The table collects calculated density of states near the Fermi level and density for 11 crystals of two elements. The method was rMS-RPBEl, and the program VASP.

| crystal | DOS within 0.2 eV of the Fermi level (states/eV per atom) | density (g/cm³) |
|---|---|---|
| In2Cu (I4/mcm) | 0.4 | 8.265 |
| CoMo2 (I4/mcm) | 1.0 | 10.052 |
| V2Co (I4/mcm) | 1.1 | 7.126 |
| WMo2 (P4/mmm) | 0.5 | 13.275 |
| CuAg2 (I4/mcm) | 0.3 | 9.791 |
| TaCo3 (Cu3Au type) | 0.7 | 12.718 |
| Hf2Co (I4/mcm) | 1.0 | 13.081 |
| FeNi3 (Cu3Au type) | 0.6 | 8.880 |
| Al2Cu (I4/mcm) | 0.3 | 4.415 |
| RuO2 (rutile) | 0.5 | 6.939 |
| GdZn (CsCl type) | 0.7 | 7.982 |

A similar density does not mean a similar density of states near the Fermi level. For WMo2 the values are 13.275 g/cm³ and 0.5 states/eV per atom, for Hf2Co they are 13.081 g/cm³ and 1.0 states/eV per atom. In this table, density and density of states near the Fermi level show no clear relation to each other. The 4 crystals that contain cobalt have a mean density of states near the Fermi level of 0.9 states/eV per atom, the others one of 0.5 states/eV per atom.